### Computed defect formation energy and maximum gap near the Fermi level for a set of point defects in crystals that contain sulfur

Listed below are 14 point defects in crystals that contain sulfur together with their defect formation energy and maximum gap near the Fermi level. Each value comes from a calculation with rev-vdW-DF2 in CP2K.

```
crystal    crystal structure                                                                                         defect  defect formation energy (eV)  max. gap near the Fermi level (eV)
Hf5SeS9                 P3m1                                                      S vacancy (site 8 of 9), cell of 44 atoms                           4.5                                 0.4
W3Se2S4                 P3m1                                                      S vacancy (site 1 of 4), cell of 35 atoms                           3.6                                 0.4
W3MoS8                  Pmm2                                                      S vacancy (site 1 of 4), cell of 23 atoms                           3.6                                 0.5
WS2                 P6_3/mmc                                                                    S vacancy, cell of 23 atoms                           3.5                                 0.4
WMoSe3S                 P3m1                                                     Se vacancy (site 3 of 3), cell of 23 atoms                           3.1                                 0.3
Ge2TeS                   R3m                                                                    S vacancy, cell of 27 atoms                           2.5                                 0.4
ZnCdHgS3                  C2                                               Hg-on-S antisite (site 1 of 4), cell of 24 atoms                           2.3                                 0.5
PtSnS4                  P2/m  S vacancy (next to 2 Pt and 1 Sn), −2.25% biaxial strain in the (001) plane, cell of 23 atoms                           2.0                                 0.3
K2Sb4S7                 C2/c                                                      S vacancy (site 1 of 4), cell of 25 atoms                           1.6                                 0.8
PtSnSe2S2               P3m1                                                             S-on-Sn antisite, cell of 24 atoms                           1.3                                 0.5
W3MoSe6S2                 Cm                                               Se-on-S antisite (site 2 of 2), cell of 24 atoms                           0.7                                 0.9
PdPtSe2S2                P-1                                      Se-on-S antisite (next to 2 Pd and 1 S), cell of 24 atoms                           0.3                                 0.3
W2Mo2SeS7                 Pm                                      W-on-Mo antisite (next to 5 S and 1 Se), cell of 24 atoms                           0.1                                 0.9
In2SeS                   R3m                                                             S-on-Se antisite, cell of 28 atoms                          -0.3                                 0.4
```

No consistent pattern links the defect formation energy to the maximum gap near the Fermi level here. The highest defect formation energy in the table belongs to the S vacancy in Hf5SeS9 (4.5 eV), and the lowest belongs to the S-on-Se antisite in In2SeS (-0.3 eV).